I calculated the minimum direct gap and surface energy of 6 films that contain indium with PBEsol+D3(BJ), using SIESTA, and the values are collected in the table below.

| crystal | crystal structure | film | minimum direct gap (eV) | surface energy (J/m²) |
|---|---|---|---|---|
| In2O3(0001) | R-3c | 7.2 Å | 1.734 | 1.5 |
| In2S3(11-20) | R-3c | 13.1 Å | 0.423 | 0.9 |
| AlInP2(11-20) | R3m | 8.1 Å | 1.712 | 1.1 |
| In2PBr(100) | Pmn2_1 | 6.2 Å | 0.585 | 0.6 |
| In3SbP2(010) | Imm2 | 12.9 Å | 0.590 | 0.9 |
| AlIn2Sb3(100) | I-4m2 | 4.6 Å | 1.068 | 0.7 |

As far as I can see, surface energy and minimum direct gap tend to rise together here. An exception I noticed is In2S3(11-20): its surface energy of 0.9 J/m² is above the 0.7 J/m² of AlIn2Sb3(100), but its minimum direct gap, 0.423 eV, is smaller than the 1.068 eV I get for AlIn2Sb3(100).